Results for crystals that contain lithium (formation energy, mean nearest-neighbour distance and density)

For this table I ran UPET 0.3.1 with PET-OMat-S on 10 crystals that contain lithium and took their formation energy, mean nearest-neighbour distance and density from the output. Keep in mind that the mean atomic mass is not a computed result. It is fixed by the composition.

| crystal | structure | formation energy (eV/atom) | mean atomic mass (u) | mean nearest-neighbour distance (Å) | density (g/cm³) |
|---|---|---|---|---|---|
| LiC6 | P6/mmm | -0.15 | 11.29 | 1.57 | 2.164 |
| Li2MgZnH6 | Fm-3m | -0.06 | 10.96 | 1.96 | 1.834 |
| NaLi3ScNbN4 | Pm | -0.87 | 23.77 | 2.07 | 3.445 |
| LiCuSi2B2 | P-3m1 | 0.15 | 24.71 | 2.22 | 3.268 |
| LiVSeS | Cm | -0.98 | 42.23 | 2.48 | 4.305 |
| LiAl2HgPd4 | R-3m | -0.63 | 85.90 | 2.60 | 9.274 |
| LiAl4Au | Cccm | -0.16 | 51.97 | 2.63 | 5.224 |
| Li5Zn2 | R-3m | -0.13 | 23.64 | 2.69 | 2.444 |
| LiBiTe2 | I4_1/amd | -0.48 | 117.78 | 3.11 | 6.486 |
| Ca2LiMg | Heusler | -0.03 | 27.85 | 3.44 | 1.472 |

I see a general trend: a higher formation energy usually comes with a lower density. An exception I noticed is LiCuSi2B2: its formation energy of 0.15 eV/atom is above the -0.15 eV/atom of LiC6, but its density, 3.268 g/cm³, is higher than the 2.164 g/cm³ I get for LiC6. The formation energy ranges from -0.98 eV/atom for LiVSeS up to 0.15 eV/atom for LiCuSi2B2.